### Distance to the site's neighbours and density of states near the Fermi level for a set of point defects in crystals that contain titanium

For 14 point defects in crystals that contain titanium we tabulate the distance to the site's neighbours and density of states near the Fermi level. These are computed results, obtained with r2SCAN using the unnamed plane-wave code.

| crystal | crystal structure | defect | mean distance to neighbours (Å) | DOS within 0.4 eV of the Fermi level (states/eV per atom) |
|---|---|---|---|---|
| TiAu | P4/nmm | 6.25% Ag | 2.988 | 0.533 |
| Ti5Al2C3 | R-3m | Ge-doped, cell of 40 atoms | 2.956 | 0.315 |
| Ti | hcp | Al-doped, cell of 36 atoms | 2.876 | 1.104 |
| TiAl3 | Cu3Au type | Hf-doped, cell of 32 atoms | 2.838 | 0.504 |
| Ti5Sn3 | P6_3/mcm | Ge-doped, cell of 32 atoms | 2.825 | 0.815 |
| Ti3Au | Pm-3n | Pd-doped, cell of 64 atoms | 2.823 | 1.000 |
| Ti3TaSi3Ge | Pmm2 | V-doped, cell of 32 atoms | 2.774 | 0.529 |
| TiNi | P2_1/m | 12.5% Ag, −1.5% biaxial strain in the (010) plane | 2.701 | 0.830 |
| TiS | NiAs type | 6.25% Se | 2.554 | 0.619 |
| TiTa3C4 | Pm-3m | P-doped, cell of 32 atoms | 2.399 | 0.298 |
| Ti2TaSe6 | – | 5.56% P, sheet | 2.389 | 0.380 |
| TiNb2N3 | Cmcm | Hf-doped, cell of 24 atoms | 2.223 | 0.363 |
| Ti4O5 | I4/m | Cd-doped, cell of 36 atoms | 2.212 | 0.389 |
| Ti3C2F | P-4m2 | 12.5% N | 2.179 | 0.644 |

We find no clear pattern linking the distance to the site's neighbours to the density of states near the Fermi level in this set.